## Calculated net spin moment per atom and band gap of crystals that contain chlorine

Calculated net spin moment per atom and band gap are given for 7 crystals that contain chlorine, using PBE as implemented in Quantum ESPRESSO 7.5. Mean atomic masses follow directly from the chemical formulae and were not computed.

```
crystal	mean atomic mass (u)	net moment per atom (μB)	band gap (eV)
MnZnCl4 (Cmmm)	43.69	0.8	1.405
Na2V3Cl8 (R-3m)	37.11	0.7	1.189
RbVCl3 (P6_3/mmc)	48.55	0.6	0.423
CoNiPCl (P3m1)	46.01	0.5	0.000
Cu2NCl (P4_2)	44.14	0.2	0.000
CoNiCl2F2 (Cmmm)	37.75	0.2	0.209
PtMoPb2Cl12 (C2/m)	70.68	0.1	0.000
```

The data show a tendency for net spin moment per atom to be larger where band gap is larger. An exception is CoNiCl2F2, whose band gap of 0.209 eV exceeds that of CoNiPCl (0.000 eV), yet whose net spin moment per atom (0.2 μB) is smaller than that of CoNiPCl (0.5 μB).